A table of outward shift of the neighbours and maximum shift of a host atom for point defects in crystals that contain boron

The following table gives 8 point defects in crystals that contain boron together with their outward shift of the neighbours and maximum shift of a host atom, as obtained from PET-OMat-S+D3(BJ) calculations run in UPET.

\begin{tabular}{lrrrr}
\hline
crystal & crystal structure & defect & mean outward shift of neighbours (Å) & max. shift of a host atom (Å) \\
\hline
Al3GaB2N6 & Cm & B vacancy (site 2 of 2), cell of 35 atoms & 0.33 & 0.443 \\
Al3BN4 & Cmc2\_1 & B vacancy, cell of 31 atoms & 0.30 & 0.344 \\
Al2InB5N8 & I-4m2 & Al-on-B antisite (4-fold site), cell of 32 atoms & 0.19 & 0.196 \\
B6As & R-3m & As-on-B antisite (next to 6 B), cell of 28 atoms & 0.18 & 0.275 \\
GaBPN & P-6m2 & N vacancy, cell of 35 atoms & -0.09 & 0.089 \\
BP & wurtzite & B-on-P antisite, cell of 48 atoms & -0.15 & 0.151 \\
Al2GaB3P3N3 & P-62m & P vacancy, cell of 35 atoms & -0.16 & 0.170 \\
Al4B2Sb3As3 & P3m1 & As-on-Sb antisite (next to 3 Al and 1 B), cell of 36 atoms & -0.16 & 0.167 \\
\hline
\end{tabular}

The maximum shift of a host atom ranges from 0.089 Å for the N vacancy in GaBPN up to 0.443 Å for the B vacancy in Al3GaB2N6. As a rule, though not without exceptions, the crystals whose maximum shift of a host atom is larger also have a larger outward shift of the neighbours. Look at the P vacancy in Al2GaB3P3N3 and the N vacancy in GaBPN to see that the rule is not strict: the P vacancy in Al2GaB3P3N3 has a larger maximum shift of a host atom (0.170 Å against 0.089 Å), but a smaller outward shift of the neighbours (-0.16 Å against -0.09 Å).